# Crystals of three elements: Debye temperature, elastic constant C33 and formation energy

The table lists 12 crystals of three elements with their Debye temperature, elastic constant C33 and formation energy. All values were calculated with LDA in SIESTA 5.4.2.

```
crystal   structure  elastic Debye temperature (K)  C33 (GPa)  formation energy (eV/atom)
NbVN2         P-3m1                            837        846                      -1.669
ScAlN2       P4/mmm                           1034        444                      -2.035
SnPbC2        P-4m2                            375        171                       1.205
HfTaGe2      P4/mmm                            304        384                      -0.309
YAsO4      I4_1/amd                            484        329                      -2.631
Ni2RuGe6      P-3m1                            262        198                      -0.134
AlGaSe3         R32                            305        138                      -0.677
B2AsN         P-4m2                            950        460                      -0.237
B2PN          P-4m2                           1324        521                      -0.624
NaCuSe       P4/nmm                            289         81                      -0.607
LiAu3O2        R-3m                            102        134                      -0.558
Si2GeSn       P-4m2                            380        118                       0.112
```

Crystals with a higher Debye temperature tend to have a higher elastic constant C33 as well. The rule is not strict. Si2GeSn and Ni2RuGe6 break the pattern. With 380 K against 262 K, Si2GeSn has the higher Debye temperature. Its elastic constant C33 of 118 GPa is lower than the 198 GPa of Ni2RuGe6. Split the table in two. The 4 crystals that contain nitrogen have a mean elastic constant C33 of 568 GPa. The others have a mean of 194 GPa. Of all the crystals here, NbVN2 has the highest elastic constant C33: 846 GPa. At the other end sits NaCuSe, with 81 GPa.